Using the unnamed code at the PBEsol level, we calculated the Young's modulus, elastic constant C11 and minimum optical phonon frequency of 13 crystals of space group P4_2/mmc. The values are listed below.

<table>
<tr><th>crystal</th><th>Young's modulus (GPa)</th><th>C11 (GPa)</th><th>min. optical phonon at Γ (cm⁻¹)</th></tr>
<tr><td>BaSrHfTiO6</td><td>272.5</td><td>321.3</td><td>-266</td></tr>
<tr><td>BaSrHfPbO6</td><td>205.7</td><td>251.9</td><td>-167</td></tr>
<tr><td>LiPbP</td><td>23.9</td><td>70.0</td><td>-138</td></tr>
<tr><td>LiPbAs</td><td>23.0</td><td>66.0</td><td>-138</td></tr>
<tr><td>LiPbN</td><td>31.1</td><td>106.6</td><td>-87</td></tr>
<tr><td>SrAgAs</td><td>31.8</td><td>119.0</td><td>-73</td></tr>
<tr><td>AgSnAs</td><td>23.3</td><td>126.1</td><td>-53</td></tr>
<tr><td>TaPtMo2</td><td>262.8</td><td>519.4</td><td>39</td></tr>
<tr><td>NbPtMo2</td><td>257.4</td><td>498.6</td><td>62</td></tr>
<tr><td>ReW3</td><td>366.1</td><td>607.7</td><td>87</td></tr>
<tr><td>AlWMo2</td><td>347.7</td><td>477.5</td><td>134</td></tr>
<tr><td>CuO</td><td>69.2</td><td>221.3</td><td>176</td></tr>
<tr><td>NiO</td><td>157.3</td><td>301.6</td><td>216</td></tr>
</table>

ReW3 has the highest Young's modulus in the table, at 366.1 GPa, whereas the lowest Young's modulus belongs to LiPbAs, at 23.0 GPa. On the whole, the Young's modulus is higher where the elastic constant C11 is higher.

Compare AgSnAs with LiPbN: AgSnAs has the higher elastic constant C11 (126.1 GPa against 106.6 GPa) but the lower Young's modulus (23.3 GPa against 31.1 GPa). Of the crystals in the table, 3 contain lithium. Their mean Young's modulus is 26.0 GPa, whereas that of the rest is 199.4 GPa. In the table of phonon frequencies, a negative value is the usual way of writing an imaginary frequency. An imaginary frequency means that the structure is not stable in this form.